**Calculated volume per atom, estimated Vickers hardness and elastic constant C11 for crystals that contain arsenic**

Below you will find 6 crystals that contain arsenic. Their volume per atom, estimated Vickers hardness and elastic constant C11 were calculated with AM05, and SIESTA was the program used. The column with the mean atomic mass is worked out from the formula and is not an output of the calculations.

```
crystal       structure  volume per atom (Å³)  estimated Vickers hardness (GPa)  C11 (GPa)  mean atomic mass (u)
Al4AsP3           P-4m2                 21.34                               6.7      147.7                 34.47
GaAlAs2             R3m                 23.29                               6.3      133.4                 61.64
GaAs           wurtzite                 23.20                               6.4      127.6                 72.32
AlGaInAs3          P3m1                 24.94                               5.4      115.9                 72.72
AlGaIn2As4        P-42m                 25.97                               5.0       91.2                 78.25
InAs        zinc blende                 28.94                               4.0       76.7                 94.87
```

Here the order by elastic constant C11 is precisely the opposite of the order by mean atomic mass for every crystal in the table. Splitting the table into two groups helps. Those that contain indium, 3 crystals in all, average 94.6 GPa in elastic constant C11, compared with 136.2 GPa for the rest.